For 13 point defects in crystals that contain gallium I computed the distance to the site's neighbours and change in volume per atom using LDA as implemented in CP2K. The values are collected below.

| crystal | crystal structure | defect | mean distance to neighbours (Å) | change in volume (%) |
|---|---|---|---|---|
| Al5GaSb2P4 | Cm | 20% Mg | 2.637 | 1.15 |
| Ga4Sb3P | P-43m | 8.33% Te | 2.701 | 1.01 |
| Al2Ga3As4P | R3m | 25% S | 2.365 | -0.67 |
| Ga2SeS | P-6m2 | 12.5% P | 2.306 | -0.49 |
| Ga3In2As5 | Cm | 16.7% Ge | 2.481 | -0.46 |
| GaSe | R3m | Hg-doped, cell of 28 atoms | 2.612 | -0.21 |
| Ga2InBP4 | Pmm2 | 25% Zn | 2.281 | -1.04 |
| AlGa2Sb2P | P3m1 | Ge-doped, cell of 24 atoms | 2.413 | -2.25 |
| GaS | R-3m | Bi-doped, cell of 52 atoms | 2.602 | 1.81 |
| Ga2In2As3P | R3m | 8.33% Ge | 2.510 | -0.07 |
| GaIn2SbAs2 | P3m1 | Mg-doped, cell of 24 atoms | 2.602 | 0.47 |
| GaInSbP | P3m1 | 25% Sn | 2.675 | 0.65 |
| GaInN2 | R3m | Zn-doped, cell of 28 atoms | 1.989 | -2.25 |

The distance to the site's neighbours ranges from 1.989 Å for Zn-doped GaInN2 to 2.701 Å for Ga4Sb3P with 8.33% Te. As a rule, a larger distance to the site's neighbours goes with a larger change in volume per atom in this table. An exception I find is GaInSbP with 25% Sn, whose distance to the site's neighbours (2.675 Å) is larger than that of Bi-doped GaS (2.602 Å) while its change in volume per atom (0.65 %) is smaller than that of Bi-doped GaS (1.81 %). A further exception appears when I compare Ge-doped AlGa2Sb2P with Ga2SeS with 12.5% P. Ge-doped AlGa2Sb2P has the larger distance to the site's neighbours of the two, 2.413 Å against 2.306 Å, yet the change in volume per atom of Ge-doped AlGa2Sb2P is smaller, with -2.25 % against -0.49 % for Ga2SeS with 12.5% P. I note that Hg-doped GaSe and Bi-doped GaS share nearly the same distance to the site's neighbours (2.612 Å, 2.602 Å) but differ clearly in change in volume per atom (-0.21 %, 1.81 %).